Calculated band gap, electron affinity and ionisation energy of films with (11-20) faces

This page collects band gap, electron affinity and ionisation energy for 8 films with (11-20) faces. All values come from HSE06@PBE calculations in GPAW 26.7.0. We take the structures from an earlier relaxation with PBEsol.

```
crystal           crystal structure                   film  band gap (eV)  electron affinity (eV)  ionisation energy (eV)
K4HgP2(11-20)                  R-3m                 11.2 Å          1.223                   1.844                    3.07
LiSbTe2(11-20)                P-3m1                  8.5 Å          0.976                   3.888                    4.86
AlInTeC(11-20)                  R3m                  7.7 Å          1.634                   3.689                    5.32
NaYSO(11-20)                   P3m1                  4.2 Å          3.797                   1.947                    5.74
Al2GaAs2P(11-20)               P3m1                  7.9 Å          1.789                   3.963                    5.75
GaAlP2(11-20)                     –  8 Å, P at the surface          2.009                   4.025                    6.03
CdHgS2(11-20)                  P3m1                  8.3 Å          2.238                   4.299                    6.54
MgZnS2(11-20)                   R3m                  3.9 Å          4.268                   2.940                    7.21
```

- The table shows a tendency for ionisation energy and band gap to rise together.
- One departure is seen for GaAlP2(11-20), whose ionisation energy of 6.03 eV is higher than the 5.74 eV of NaYSO(11-20), while its band gap of 2.009 eV is smaller than the 3.797 eV of NaYSO(11-20).
- The ionisation energy of NaYSO(11-20) (5.74 eV) is close to that of Al2GaAs2P(11-20) (5.75 eV), while their band gaps differ clearly: 3.797 eV against 1.789 eV.
- The 3 crystals that contain sulfur have a mean band gap of 3.434 eV, the others one of 1.526 eV.
- For band gap, the values run between 0.976 eV for LiSbTe2(11-20) and 4.268 eV for MgZnS2(11-20).